### The density of states near the Fermi level and maximum atomic spin moment of crystals that contain nickel

The entries of the following table give the density of states near the Fermi level and maximum atomic spin moment of 10 crystals that contain nickel, as computed with LDA in FLEUR MaX-R8.1. Before these calculations, the structures were relaxed with a different method, PBEsol.

| crystal | structure | DOS within 0.2 eV of the Fermi level (states/eV per atom) | max. spin moment of an atom (μB) |
|---|---|---|---|
| Al3CoNiRh | P4mm | 0.5 | 0.228 |
| Co2Ni2SiGe | P3m1 | 0.7 | 0.000 |
| CoNiPt | Imm2 | 1.0 | 1.769 |
| LaNi4Cu | P-6m2 | 1.0 | 0.000 |
| NiAg | P4/mmm | 1.3 | 0.187 |
| LaNi5 | P6/mmm | 1.3 | 0.001 |
| Co2NiCu | P4/mmm | 1.4 | 1.606 |
| CoNi6Pt | P4/mmm | 1.5 | 1.754 |
| CeGa2Ni2 | I4/mmm | 1.6 | 0.300 |
| NiPd | CsCl type | 1.7 | 0.000 |

Comparing the density of states near the Fermi level with the maximum atomic spin moment across the table reveals no clear trend. For the 5 crystals that contain cobalt, the density of states near the Fermi level averages 1.0 states/eV per atom. The remaining entries average 1.4 states/eV per atom.